We calculated the maximum zone-centre phonon frequency without LO shift, lattice parameter c and band gap of 6 crystals of space group P4mm that contain iodine with PBE, using the unnamed code, and collect the values below.

```
crystal,"max. phonon at Γ, no LO shift (cm⁻¹)",c (Å),band gap (eV)
Hf2Si2PI,319,9.368,0.0
Hf2Sn2PI,229,8.486,0.0
Hf2Ge2PI,227,9.166,0.0
In2Ag2IBr2Cl,140,9.822,1.1
K2In2IBr2Cl,135,8.540,2.3
In2Tl2IBr2Cl,107,8.492,1.6
```

In these data, the maximum zone-centre phonon frequency without LO shift does not follow the lattice parameter c in any clear way.